**The maximum gap near the Fermi level and defect formation energy of point defects in crystals that contain oxygen**

The following table contains the maximum gap near the Fermi level and defect formation energy of 10 point defects in crystals that contain oxygen. None of the values are measured. They were obtained from calculations with PBEsol in SIESTA 5.4.2.

```
crystal,crystal structure,defect,max. gap near the Fermi level (eV),defect formation energy (eV)
ScAl3O6,R3,"Al vacancy (site 3 of 3), cell of 39 atoms",4.93,11.92
MgO,rock salt,"Mg vacancy, cell of 31 atoms",4.50,8.78
LaYO3,C2/m,"O vacancy (site 1 of 3), cell of 29 atoms",2.89,6.91
BaZr2PbO6,Amm2,"Pb interstitial, cell of 31 atoms",1.03,5.53
MgAlGaO4,R3m,"O vacancy (next to 1 Ga and 3 Mg), cell of 27 atoms",2.66,5.46
MgGa4CdO8,F-43m,"O vacancy (next to 1 Cd and 3 Ga), cell of 27 atoms",1.01,3.78
ZrHfO4,P-4m2,"Hf interstitial, cell of 25 atoms",2.02,3.43
WO3,P2_1/c,"W vacancy (site 1 of 2), cell of 31 atoms",0.64,2.85
KReO4,I4_1/a,"H interstitial, cell of 25 atoms",2.98,0.95
Zn3CdSn2O8,Pm,"O interstitial, cell of 29 atoms",0.72,0.90
```

Of all the entries, the W vacancy in WO3 shows the smallest maximum gap near the Fermi level and the Al vacancy in ScAl3O6 the largest, with values of 0.64 eV and 4.93 eV respectively. A higher defect formation energy usually goes together with a larger maximum gap near the Fermi level in this table. The comparison of the Pb interstitial in BaZr2PbO6 with the H interstitial in KReO4 runs against this pattern. Although the Pb interstitial in BaZr2PbO6 has a higher defect formation energy (5.53 eV versus 0.95 eV), its maximum gap near the Fermi level of 1.03 eV is smaller than that of the H interstitial in KReO4 (2.98 eV).

Each defect is taken to be neutral, and its energy is computed for atoms exchanged with the pure elements.